Calculated volume per atom, density and lattice thermal conductivity at 300 K for crystals of two elements

The table below lists the volume per atom, density and lattice thermal conductivity at 300 K of 16 crystals of two elements, all calculated with PET-MAD-S 1.6+D3(BJ) in UPET 0.3.1.

| crystal | volume per atom (Å³) | density (g/cm³) | lattice thermal conductivity at 300 K (W/(m K)) |
|---|---|---|---|
| InSb (zinc blende) | 34.423 | 5.706 | 17 |
| MgTe (R-3m) | 32.318 | 3.903 | 7 |
| CdSe (zinc blende) | 28.371 | 5.601 | 9 |
| ZnTe (R-3m) | 27.383 | 5.851 | 5 |
| SnSe2 (CdI2 type) | 26.092 | 5.869 | 5 |
| BeTe (P-3m1) | 23.326 | 4.863 | 17 |
| AlAs (zinc blende) | 22.584 | 3.746 | 91 |
| SbP5 (Cm) | 21.364 | 3.583 | 11 |
| K2O (antifluorite) | 20.929 | 2.491 | 5 |
| AsP5 (Cm) | 20.331 | 3.128 | 19 |
| AlP (zinc blende) | 20.238 | 2.378 | 121 |
| BeSe (zinc blende) | 16.907 | 4.321 | 111 |
| HfO2 (rutile) | 12.455 | 9.355 | 24 |
| BP (wurtzite) | 11.574 | 2.997 | 447 |
| AlF3 (R-3c) | 10.500 | 3.320 | 20 |
| SiC (wurtzite) | 10.259 | 3.245 | 498 |

There is a tendency in the table: a larger volume per atom mostly comes with a lower lattice thermal conductivity at 300 K. The tendency does not hold for InSb and K2O. The volume per atom of InSb is larger, 34.423 Å³ compared with 20.929 Å³, but its lattice thermal conductivity at 300 K, 17 W/(m K), is higher than that of K2O, 5 W/(m K). AlP and AlF3 do not follow the tendency either. With 20.238 Å³ for AlP and 10.500 Å³ for AlF3, the volume per atom is larger for AlP, while the lattice thermal conductivity at 300 K is higher for AlP, at 121 W/(m K) against 20 W/(m K).